Summary of density of states near the Fermi level and work function across films with (100) faces

Below are density of states near the Fermi level and work function of 15 films with (100) faces. All values come from PBE calculations run in VASP. Before these runs, all structures were relaxed using PBEsol.

```
crystal          crystal structure                     film  DOS within 0.2 eV of the Fermi level (states/eV per atom)  work function (eV)
TiPtGe2(100)                Pmn2_1                    7.4 Å                                                      0.703                4.38
Fe2Co4Ni(100)                    –  10 Å, Co at the surface                                                      1.075                4.47
TiNbSi2Ge2(100)                 C2                    6.4 Å                                                      0.560                4.20
Ta3Ga2(100)                 P4/mbm                   10.3 Å                                                      0.665                4.37
ZrAl3(100)                  I4/mmm                   10.0 Å                                                      0.431                4.26
Co3Pd(100)                    Imm2                    7.7 Å                                                      1.065                4.40
Zr2SiGe(100)                Pmn2_1                    7.6 Å                                                      0.495                3.52
BaAl4(100)                  I4/mmm                   13.6 Å                                                      0.364                3.43
CrNi3(100)                  I4/mmm                    6.9 Å                                                      1.260                4.66
ZrTiSi2Ge2(100)                 C2                    4.4 Å                                                      0.597                4.08
WSiGe(100)                    I4mm                    6.5 Å                                                      0.739                4.83
AlPb(100)                     C2/m                    5.3 Å                                                      0.562                3.75
RhIr3(100)                  I4/mmm                    3.8 Å                                                      2.037                5.54
IrO2(100)                   rutile                    4.5 Å                                                      0.875                5.95
YAlSi(100)                    Cmcm                    8.0 Å                                                      0.473                3.52
```

Crystals with a higher density of states near the Fermi level mostly have a larger work function. CrNi3(100) and IrO2(100) run against this: CrNi3(100) has the higher density of states near the Fermi level (1.260 states/eV per atom against 0.875 states/eV per atom), yet its work function is smaller, 4.66 eV against 5.95 eV. A further exception: AlPb(100) has the higher density of states near the Fermi level (0.562 states/eV per atom against 0.431 states/eV per atom), yet its work function is smaller than that of ZrAl3(100) (3.75 eV against 4.26 eV). The density of states near the Fermi level spans 0.364 states/eV per atom (BaAl4(100)) to 2.037 states/eV per atom (RhIr3(100)).